Exercise: density of states near the Fermi level and work function across films that contain aluminium

Consider 19 films that contain aluminium. For each of them, density of states near the Fermi level and work function were calculated with PBE, using SIESTA 5.4.2, and the results are collected in the table. Structural relaxation was not part of these runs: it had been done before with PBEsol.

| crystal | crystal structure | film | DOS within 0.2 eV of the Fermi level (states/eV per atom) | work function (eV) |
|---|---|---|---|---|
| Ta2AlGa(110) | Pmmm | 4.6 Å | 0.723 | 4.692 |
| AlGaNiPd(110) | P4mm | 4.2 Å | 0.585 | 4.618 |
| AlPt(110) | CsCl type | 8.7 Å | 0.390 | 4.602 |
| AlFe2Co(110) | P4/mmm | 7.7 Å | 0.999 | 4.403 |
| TiAlRu2(110) | Heusler | 12.8 Å | 0.706 | 4.375 |
| MnAl2ReSn2(001) | P-4m2 | 6.1 Å | 0.451 | 4.358 |
| Al4CuPt(110) | Cmme | 6.6 Å | 0.376 | 4.273 |
| Al3CoNi2(10-10) | P-3m1 | 17.5 Å | 0.640 | 4.218 |
| TaAlGa2(100) | I-4m2 | 7.6 Å | 0.489 | 4.209 |
| AlNiCu(11-20) | P3m1 | 6.7 Å | 0.639 | 4.192 |
| TaAlCo2(110) | P4/mmm | 7.9 Å | 1.019 | 4.174 |
| AlNi(10-10) | R-3m | 6.2 Å | 0.623 | 4.126 |
| TiTaAl6(010) | C2/m | 5.7 Å | 0.718 | 4.090 |
| Ti2AlGa(110) | Pmmm | 6.9 Å | 1.133 | 4.059 |
| AlCo(11-20) | WC type | 5.4 Å | 0.942 | 3.899 |
| HfAl2(10-10) | P6_3/mmc | 9.0 Å | 0.478 | 3.595 |
| SrAl4(100) | I4/mmm | 4.4 Å | 0.587 | 3.289 |
| AlWN2(11-20) | P3m1 | 4.5 Å | 0.247 | 3.268 |
| Zr2AlC(11-20) | P6_3/mmc | 6.6 Å | 0.654 | 2.424 |

Comparing work function with density of states near the Fermi level row by row, no consistent pattern appears. Similar work function does not guarantee similar density of states near the Fermi level, as AlNi(10-10) (4.126 eV, 0.623 states/eV per atom) and Ti2AlGa(110) (4.059 eV, 1.133 states/eV per atom) show. The work function ranges from 2.424 eV for Zr2AlC(11-20) up to 4.692 eV for Ta2AlGa(110).